**Calculated volume per atom and minimum direct gap of crystals of space group P3m1**

The table lists the volume per atom and minimum direct gap of 9 crystals of space group P3m1, as calculated with PBEsol+D3 in SIESTA 5.4.2. No calculation is required for the mean atomic mass, which is determined by the formula.

| crystal | mean atomic mass (u) | volume per atom (Å³) | minimum direct gap (eV) |
|---|---|---|---|
| Al2InP3 | 43.6 | 22.0 | 2.0 |
| Al2InAs3 | 65.6 | 24.6 | 1.0 |
| BaGaSiH | 59.0 | 19.7 | 0.8 |
| Al2InSb3 | 89.0 | 30.9 | 0.8 |
| Ga4TeSe2S | 74.6 | 24.5 | 0.6 |
| Al2SbP | 51.7 | 24.5 | 0.3 |
| Ga2TeSe | 86.5 | 26.9 | 0.3 |
| In4TeSe2S | 97.1 | 29.3 | 0.2 |
| GaIn3Se4 | 91.3 | 27.3 | 0.2 |

Where the mean atomic mass is higher, the volume per atom is, as a rule, larger too. This tendency is not followed by BaGaSiH and Al2InP3. Although BaGaSiH has the higher mean atomic mass (59.0 u against 43.6 u), its volume per atom is smaller (19.7 Å³ against 22.0 Å³).

It cannot be concluded from calculations of this kind that all of these crystals can be made. Some exist only on paper.